Crystals of four elements and their calculated maximum zone-centre phonon frequency without LO shift, density, mean nearest-neighbour distance and minimum optical phonon frequency

This table gives the maximum zone-centre phonon frequency without LO shift, density, mean nearest-neighbour distance and minimum optical phonon frequency of 18 crystals of four elements, as obtained from PET-OMAD-S calculations carried out in UPET.

| crystal | structure | max. phonon at Γ, no LO shift (cm⁻¹) | density (g/cm³) | mean nearest-neighbour distance (Å) | min. optical phonon at Γ (cm⁻¹) |
|---|---|---|---|---|---|
| MgAl2Se2S2 | I4_1md | 393.58 | 3.5 | 2.460 | 92.9 |
| KTiCuN2 | P-4m2 | 541.73 | 3.8 | 2.162 | 85.1 |
| YMg2AsC | P4mm | 623.99 | 4.1 | 2.364 | 67.3 |
| Na2InAgP2 | P-4m2 | 283.55 | 4.4 | 2.759 | 52.0 |
| MgZnSi2O6 | R3 | 769.61 | 4.5 | 1.818 | 150.9 |
| CaMg2BiAs | P3m1 | 252.66 | 4.7 | 2.816 | 82.1 |
| AlInBN3 | Cm | 1191.39 | 5.1 | 1.714 | -220.7 |
| YAlInN3 | Cm | 718.41 | 5.3 | 2.023 | 79.6 |
| Ga3InB2As6 | P3m1 | 595.99 | 5.4 | 2.282 | 33.0 |
| GeSb2Te2Se2 | Imm2 | 193.31 | 6.1 | 2.714 | -75.6 |
| Zn2GaIn3O8 | R-3m | 602.69 | 6.6 | 2.040 | 77.2 |
| V3Al2WC2 | P3m1 | 698.78 | 7.1 | 2.193 | 85.4 |
| Ru2MoSi4Ge2 | Cm | 437.80 | 7.3 | 2.463 | 123.9 |
| MgZnW2O8 | P2 | 887.24 | 7.4 | 1.878 | 91.7 |
| ZrTi2WN2 | Amm2 | 679.75 | 8.6 | 2.062 | 116.8 |
| HfTiVN3 | P-3m1 | 614.82 | 9.1 | 2.116 | 89.8 |
| TaNbVC3 | I4mm | 761.43 | 9.6 | 2.117 | 136.1 |
| Ta2V2SiC3 | R3m | 691.58 | 9.8 | 2.167 | 74.9 |

- At the two ends of the range in minimum optical phonon frequency are MgZnSi2O6, with 150.9 cm⁻¹, and AlInBN3, with -220.7 cm⁻¹.
- No clear trend links the density to the minimum optical phonon frequency in this table.
- The minimum optical phonon frequency hardly distinguishes KTiCuN2 (85.1 cm⁻¹) from V3Al2WC2 (85.4 cm⁻¹), but the density does: 3.8 g/cm³ against 7.1 g/cm³.
- The 5 crystals that contain indium have a mean minimum optical phonon frequency of 4.2 cm⁻¹, compared with 86.3 cm⁻¹ for the remaining crystals.

A negative frequency in this table is to be read as an imaginary one. This indicates that the structure, as given, is not a stable form.